The degree of spin polarisation near the Fermi level and maximum atomic spin moment of crystals that contain iron, as calculated

For 15 crystals that contain iron, the degree of spin polarisation near the Fermi level and maximum atomic spin moment were calculated with r2SCAN, using VASP, and are collected in the following table. The calculations were done on structures that had previously been relaxed with PBEsol. The mean atomic mass in the table was not calculated but follows from the formula of each crystal.

```
crystal	mean atomic mass (u)	degree of spin polarisation (%)	max. spin moment of an atom (μB)
FeGe (P2_13)	64	51.21	1.73
Ca2FeCl2O2 (I4/mmm)	34	68.80	3.28
TiFe2BiO6 (C2/m)	46	53.36	2.42
LuFe2 (cubic Laves)	96	44.58	2.26
Fe2N (P-31m)	42	32.52	2.14
FeCo2Ni (P-6m2)	58	67.44	2.72
FeBiBr (Pmn2_1)	115	10.11	2.64
MnFeCo2Ni4 (P-4m2)	58	56.67	3.45
Fe4Ni3 (I4mm)	57	57.47	2.84
FeCoPt (P3m1)	103	64.65	3.04
Nb2FeRu (P4/mmm)	86	28.73	2.02
TaFeSi2Pb2 (C2/m)	118	16.34	2.82
CrFeTe2 (P-3m1)	91	77.15	3.45
Fe2Co2NiPt (Amm2)	81	59.18	3.00
MnFe2Si (Heusler)	49	99.44	2.84
```

A mean maximum atomic spin moment of 3.05 μB is found for the 4 crystals that contain cobalt, compared with 2.59 μB for the rest. A tendency can be seen for the maximum atomic spin moment to be larger where the degree of spin polarisation near the Fermi level is higher. An exception is seen with FeGe and FeBiBr: FeGe has the higher degree of spin polarisation near the Fermi level (51.21 % against 10.11 %), yet its maximum atomic spin moment (1.73 μB) is smaller than that of FeBiBr (2.64 μB).